# Crystals of space group Pmmm, with calculated density of states near the Fermi level, degree of spin polarisation near the Fermi level and maximum atomic spin moment

Each row of the table is one of 8 crystals of space group Pmmm, and the columns give its density of states near the Fermi level, degree of spin polarisation near the Fermi level and maximum atomic spin moment. The numbers were calculated in VASP 6.6.1 with LDA. All crystal structures were first relaxed with PBE, and the calculations were then done on those structures.

```
crystal    DOS within 0.2 eV of the Fermi level (states/eV per atom)  degree of spin polarisation (%)  max. spin moment of an atom (μB)
MnCoNiPd                                                        1.40                            15.47                              3.12
MnFeNiPd                                                        1.18                            41.16                              3.26
FeCoPd2                                                         1.13                            72.43                              2.92
MnNiPdPt                                                        1.08                             6.75                              3.44
Fe2Co3Ni3                                                       0.92                            51.82                              2.62
Fe3Ni3Si2                                                       0.76                            57.98                              2.01
HfVGa4                                                          0.59                            15.97                              0.61
VMnB4                                                           0.44                             2.56                              1.47
```

Across the table, a larger maximum atomic spin moment tends to go with a higher density of states near the Fermi level. MnNiPdPt and MnCoNiPd are an example where the tendency fails: the maximum atomic spin moment of MnNiPdPt is larger (3.44 μB against 3.12 μB), and still its density of states near the Fermi level, 1.08 states/eV per atom, is lower than the 1.40 states/eV per atom found for MnCoNiPd.

Of the crystals listed, MnCoNiPd has the highest density of states near the Fermi level (1.40 states/eV per atom) and VMnB4 the lowest (0.44 states/eV per atom). The 4 crystals that contain palladium have a mean density of states near the Fermi level of 1.20 states/eV per atom. The others have a mean of 0.68 states/eV per atom.